Computed band gaps for a set of crystals of three elements

We start with 8 crystals of three elements. Their band gaps were calculated with optB86b-vdW in VASP, and the table shows the results. Before these calculations, the structures had been relaxed with another method, PBE. Unlike the other columns, the mean atomic mass needs no calculation of this kind, since it is fixed by the formula.

```
crystal	structure	band gap (eV)	mean atomic mass (u)
RuTeSe	Pmn2_1	0.432	102.5
In2CdSe4	I-42m	0.680	94.0
Ge4Sn3Se7	C2/m	0.000	85.7
Ta2VSi6	C222	0.000	64.6
MnCoAs	half-Heusler	0.000	62.9
La2WO6	R-3	2.927	62.0
Mn3CoB2	Fmm2	0.000	40.9
Mg4As2O9	P-3c1	3.080	26.1
```

There is no obvious tendency connecting band gap and mean atomic mass in this table, so one cannot be used to guess the other.